**Crystals of three elements: calculated density of states near the Fermi level and formation energy**

For 9 crystals of three elements, the density of states near the Fermi level and formation energy were calculated with PBE, using GPAW. The results are given in the table below.

<table>
<tr><th>crystal</th><th>structure</th><th>DOS within 0.2 eV of the Fermi level (states/eV per atom)</th><th>formation energy (eV/atom)</th></tr>
<tr><td>LaIr3Si2</td><td>P6/mmm</td><td>0.320</td><td>-0.903</td></tr>
<tr><td>Ti3TlC</td><td>Pm-3m</td><td>0.823</td><td>-0.486</td></tr>
<tr><td>Ta2Co3Mo3</td><td>Amm2</td><td>1.289</td><td>0.148</td></tr>
<tr><td>TaCdSe2</td><td>P-6m2</td><td>0.604</td><td>-0.585</td></tr>
<tr><td>In4AgPt</td><td>P4/mmm</td><td>0.397</td><td>-0.103</td></tr>
<tr><td>In2TeS2</td><td>I4/mmm</td><td>0.840</td><td>-0.051</td></tr>
<tr><td>Li2MgGa</td><td>P6_3/mmc</td><td>0.463</td><td>-0.154</td></tr>
<tr><td>IrRuSi2</td><td>Pmn2_1</td><td>0.322</td><td>-0.628</td></tr>
<tr><td>Ni3Cu3Sn2</td><td>R3m</td><td>0.478</td><td>-0.044</td></tr>
</table>

Of all crystals listed, Ta2Co3Mo3 has the highest density of states near the Fermi level (1.289 states/eV per atom), while LaIr3Si2 has the lowest (0.320 states/eV per atom). The density of states near the Fermi level broadly follows the formation energy: where the formation energy is higher, the density of states near the Fermi level is mostly higher too. An exception is found in In4AgPt and TaCdSe2: although the formation energy of In4AgPt is higher (-0.103 eV/atom against -0.585 eV/atom), its density of states near the Fermi level is lower than that of TaCdSe2 (0.397 states/eV per atom against 0.604 states/eV per atom).